For 9 crystals of space group C2/m, the bulk modulus, maximum zone-centre phonon frequency without LO shift and shear modulus were calculated with PET-OMAD-S using UPET. The results are tabulated below.

```json
[
  {"crystal": "InCuTe2", "bulk modulus (GPa)": 62.1, "max. phonon at Γ, no LO shift (cm⁻¹)": 137.8, "shear modulus (GPa)": 24.8},
  {"crystal": "Ru3Sb4", "bulk modulus (GPa)": 131.1, "max. phonon at Γ, no LO shift (cm⁻¹)": 236.2, "shear modulus (GPa)": 51.0},
  {"crystal": "Na4AlAgSn2", "bulk modulus (GPa)": 21.6, "max. phonon at Γ, no LO shift (cm⁻¹)": 347.0, "shear modulus (GPa)": 13.9},
  {"crystal": "TaW3Si8", "bulk modulus (GPa)": 204.7, "max. phonon at Γ, no LO shift (cm⁻¹)": 407.8, "shear modulus (GPa)": 157.1},
  {"crystal": "ZrNb7N8", "bulk modulus (GPa)": 290.3, "max. phonon at Γ, no LO shift (cm⁻¹)": 608.3, "shear modulus (GPa)": 138.7},
  {"crystal": "ZrMo5N6", "bulk modulus (GPa)": 321.9, "max. phonon at Γ, no LO shift (cm⁻¹)": 617.3, "shear modulus (GPa)": 185.0},
  {"crystal": "Ti4Fe2O", "bulk modulus (GPa)": 165.7, "max. phonon at Γ, no LO shift (cm⁻¹)": 620.4, "shear modulus (GPa)": 92.4},
  {"crystal": "Sc5Ga2N7", "bulk modulus (GPa)": 204.1, "max. phonon at Γ, no LO shift (cm⁻¹)": 666.9, "shear modulus (GPa)": 130.8},
  {"crystal": "MgGeC2N4", "bulk modulus (GPa)": 95.2, "max. phonon at Γ, no LO shift (cm⁻¹)": 2021.0, "shear modulus (GPa)": 36.1}
]
```

Crystals with a higher bulk modulus mostly had a higher shear modulus as well. An exception appeared between ZrNb7N8 and TaW3Si8. The bulk modulus was 290.3 GPa for ZrNb7N8 and 204.7 GPa for TaW3Si8, but the shear modulus was 138.7 GPa and 157.1 GPa, so the shear modulus of ZrNb7N8 was lower.

Across the table, the shear modulus ranged from 13.9 GPa for Na4AlAgSn2 to 185.0 GPa for ZrMo5N6. The mean shear modulus was 122.7 GPa for the 4 crystals that contain nitrogen and 67.8 GPa for all other entries.